The table lists 10 films with (100) faces that contain aluminium with their surface energy and mean nearest-neighbour distance. All values were calculated with PBE in GPAW 26.7.0.

```
crystal          crystal structure    film  surface energy (J/m²)  mean nearest-neighbour distance (Å)
BaAl4(100)                  I4/mmm   6.9 Å                    0.8                                 2.88
SrAl4(100)                  I4/mmm   8.9 Å                    0.8                                 2.81
YAlGe(100)                    Cmcm   8.1 Å                    1.1                                 2.77
TaAl3(100)                  I4/mmm   7.7 Å                    2.0                                 2.72
CsAlBr4(100)                  Pnma  12.6 Å                    0.0                                 2.56
Al2GaSbAs2(100)              I-4m2   8.4 Å                    0.6                                 2.51
ZnAl2Ni(100)                P2_1/m  12.4 Å                    1.1                                 2.49
Al2GaAs3(100)                 Imm2   6.1 Å                    0.7                                 2.47
Al2CoNi(100)                  P2_1  13.8 Å                    1.8                                 2.40
Al3AsP2(100)                 I-4m2   7.9 Å                    0.8                                 2.37
```

Among these crystals, the mean nearest-neighbour distance of BaAl4(100) is largest, namely 2.88 Å. That of Al3AsP2(100) is smallest, namely 2.37 Å. Knowing the mean nearest-neighbour distance of a crystal in this table does not tell us much about its surface energy.